# Results for crystals that contain carbon: maximum atomic spin moment and density of states near the Fermi level

Calculated with LDA in Quantum ESPRESSO 7.5, the maximum atomic spin moment and density of states near the Fermi level of 7 crystals that contain carbon are collected in the table below. Relaxation of the structures had been done with PBEsol in advance. No calculation is involved in the mean atomic mass, which is taken from the formula.

| crystal | structure | mean atomic mass (u) | max. spin moment of an atom (μB) | DOS within 0.2 eV of the Fermi level (states/eV per atom) |
|---|---|---|---|---|
| CrC | rock salt | 32.0 | 0.517 | 1.1 |
| GaFe3C | Pm-3m | 49.9 | 0.945 | 1.0 |
| TiSiSnC | Pmm2 | 51.7 | 0.001 | 1.0 |
| Mn6GeSnC2 | P4/mmm | 54.5 | 0.902 | 0.7 |
| TiTa2CN2 | P-6m2 | 75.0 | 0.000 | 0.7 |
| Ta4CrC5 | R-3m | 83.6 | 0.001 | 0.6 |
| Hf2VCN2 | I4mm | 74.7 | 0.003 | 0.5 |

The highest density of states near the Fermi level in the table belongs to CrC (1.1 states/eV per atom), the lowest to Hf2VCN2 (0.5 states/eV per atom). In most cases, the crystals whose density of states near the Fermi level is higher have a lower mean atomic mass. One exception is TiTa2CN2: its density of states near the Fermi level is higher than that of Hf2VCN2 (0.7 states/eV per atom against 0.5 states/eV per atom), yet its mean atomic mass is higher (75.0 u against 74.7 u). Whether every crystal listed here can actually be made is not settled by these calculations. Some are known only on paper.